The mean nearest-neighbour distance and minimum direct gap of crystals of four elements

This table covers 12 crystals of four elements. Their mean nearest-neighbour distance and minimum direct gap were obtained from calculations with RPBE in SIESTA. Unlike the other columns, the mean atomic mass derives from the formula rather than from the calculations.

```
crystal     structure  mean atomic mass (u)  mean nearest-neighbour distance (Å)  minimum direct gap (eV)
LiNiClO6         P312                 21.90                               1.8027                     1.10
ScAlCu2O4       P-3m1                 32.88                               1.9313                     2.16
LiLaTi2O6       I-42m                 33.76                               2.0734                     2.01
Sc4ZnCdO8       F-43m                 34.69                               2.1241                     3.02
AlGaInN3         Imm2                 42.26                               2.1070                     1.00
Al3SbAsP         P3m1                 51.43                               2.4887                     0.62
Cu2ZnSnS4         I-4                 54.93                               2.3912                     0.15
KHf2BiO6         Amm2                 70.11                               2.1701                     3.51
KHf2BiO6         Pmm2                 70.11                               2.1779                     2.96
ZnCd3Se2S2       P3m1                 78.08                               2.5675                     0.95
K2CuBiBr6       Fm-3m                 83.01                               2.9621                     1.53
BaPbSO            R3m                 98.15                               2.8008                     2.01
```

Of all entries, the largest mean nearest-neighbour distance belongs to K2CuBiBr6 (2.9621 Å) and the smallest mean nearest-neighbour distance to LiNiClO6 (1.8027 Å). Crystals with a higher mean atomic mass generally have a larger mean nearest-neighbour distance as well. KHf2BiO6 (Amm2) has a higher mean atomic mass than Al3SbAsP (70.11 u against 51.43 u), yet its mean nearest-neighbour distance is smaller, at 2.1701 Å against 2.4887 Å.